Summary of computed minimum direct gaps for crystals that contain bromine

We calculated the minimum direct gaps of 8 crystals that contain bromine with HSE06 as implemented in VASP 6.6.1, and the values are collected in the table. Before the properties were calculated, each structure had been relaxed at the LDA level. The mean atomic mass in the table was obtained from the chemical formula and was not a result of the calculations.

| crystal | structure | mean atomic mass (u) | minimum direct gap (eV) |
|---|---|---|---|
| Li5Br2Cl3 | R-3m | 30.09 | 6.741 |
| K2BrCl | R-3m | 48.39 | 6.140 |
| BaSrCuBrO2 | R3m | 66.73 | 4.080 |
| CsBr2F | P4/mmm | 77.93 | 3.219 |
| NaYAsBr | R3m | 66.68 | 2.887 |
| Cs2Pb2Br3Cl3 | Cm | 102.63 | 2.252 |
| Cs2Ge2Br3Cl3 | Cm | 75.71 | 0.725 |
| Zn2AsBr | R3m | 71.40 | 0.282 |

When the crystals were compared pairwise, the one with the larger minimum direct gap usually had the lower mean atomic mass. The trend was broken by CsBr2F and Zn2AsBr: although the minimum direct gap was larger for CsBr2F (3.219 eV) than for Zn2AsBr (0.282 eV), the mean atomic mass of CsBr2F was higher, at 77.93 u against 71.40 u. Among these crystals, the minimum direct gap reached its maximum of 6.741 eV for Li5Br2Cl3 and its minimum of 0.282 eV for Zn2AsBr.